# Calculated net spin moment per atom, formation energy and volume per atom of crystals of space group R3m

This table covers 8 crystals of space group R3m. For each, it gives the net spin moment per atom, formation energy and volume per atom. We calculated them with PBEsol in GPAW.

| crystal | net moment per atom (μB) | formation energy (eV/atom) | volume per atom (Å³) |
|---|---|---|---|
| MnHgTe2 | 1.23 | −0.0069 | 32.09 |
| MnCdTeSe | 1.25 | −0.2203 | 28.84 |
| Mn2Pt2SnSb | 1.22 | −0.2672 | 19.09 |
| LaFeAs2O6 | 0.50 | −1.6772 | 16.76 |
| CrCuS2 | 0.75 | −0.5453 | 15.76 |
| CoPdTeO | 0.57 | −0.1736 | 15.65 |
| MnInF3 | 1.00 | −1.9162 | 15.22 |
| TaMnB4 | 0.21 | −0.4754 | 8.67 |

The net spin moment per atom tends to follow the volume per atom. When the volume per atom is larger, the net spin moment per atom is mostly larger. LaFeAs2O6 and MnInF3 go against this trend. LaFeAs2O6 has the larger volume per atom of the two, 16.76 Å³ against 15.22 Å³. Yet its net spin moment per atom is smaller: 0.50 μB against 1.00 μB. Among these crystals, 3 contain tellurium. Their mean volume per atom is 25.53 Å³. For the rest it is 15.10 Å³.